Data set on single layers, with mean nearest-neighbour distance and band gap

For 9 single layers, mean nearest-neighbour distance and band gap were calculated with SCAN in VASP and are given in the table.

| crystal | mean nearest-neighbour distance (Å) | band gap (eV) |
|---|---|---|
| MgSn3O4 | 2.06 | 2.880 |
| BeAl2S4 | 2.23 | 2.225 |
| MgAl2S4 | 2.26 | 2.542 |
| CaAl2S4 | 2.29 | 2.334 |
| ZrHfS6 | 2.33 | 1.445 |
| W3SeS5 | 2.41 | 1.902 |
| W3Se5S | 2.46 | 1.722 |
| W2Se3S | 2.50 | 0.000 |
| Mo2Te2SeS | 2.52 | 1.388 |

A tendency showed between mean nearest-neighbour distance and band gap: as one rose, the other mostly fell. Against this tendency, MgAl2S4 had a larger mean nearest-neighbour distance than BeAl2S4 (2.26 Å and 2.23 Å) but a larger band gap (2.542 eV and 2.225 eV). In mean nearest-neighbour distance, the table spanned 2.06 Å (MgSn3O4) to 2.52 Å (Mo2Te2SeS).